## Table of maximum atomic spin moment and density of states near the Fermi level for sheets that contain manganese

Below you find the maximum atomic spin moment and density of states near the Fermi level for 11 sheets that contain manganese. The numbers are calculated values. We used rev-vdW-DF2 in VASP.

```
crystal              form  max. spin moment of an atom (μB)  DOS within 0.2 eV of the Fermi level (states/eV per atom)
MnCrP2S6     single layer                               3.9                                                      0.224
MnOF         single layer                               3.7                                                      0.242
Mn2As3P2Cl3  single layer                               3.8                                                      0.281
MnGa2S4      single layer                               3.8                                                      0.326
MnPSe3           2 layers                               4.0                                                      0.411
MnSiS3       single layer                               2.4                                                      0.448
MnGe2Te4     single layer                               3.1                                                      0.448
MnSeS            2 layers                               2.7                                                      0.462
MnNiTe2          2 layers                               3.3                                                      0.494
Mn2TeSe          3 layers                               1.6                                                      0.664
MnFeSe2          4 layers                               1.5                                                      0.893
```

In most cases a higher density of states near the Fermi level goes with a smaller maximum atomic spin moment. Compare MnPSe3 with MnOF. The density of states near the Fermi level is 0.411 states/eV per atom for MnPSe3 and 0.242 states/eV per atom for MnOF. By the tendency, you would expect the opposite of what we find: the maximum atomic spin moment of MnPSe3 is larger, 4.0 μB against 3.7 μB.

Compare MnNiTe2 with MnSiS3 as well. For MnNiTe2, the density of states near the Fermi level is higher: 0.494 states/eV per atom against 0.448 states/eV per atom. The maximum atomic spin moment of MnNiTe2 is larger all the same, with 3.3 μB against 2.4 μB. The maximum atomic spin moment spans a range from 1.5 μB for MnFeSe2 to 4.0 μB for MnPSe3.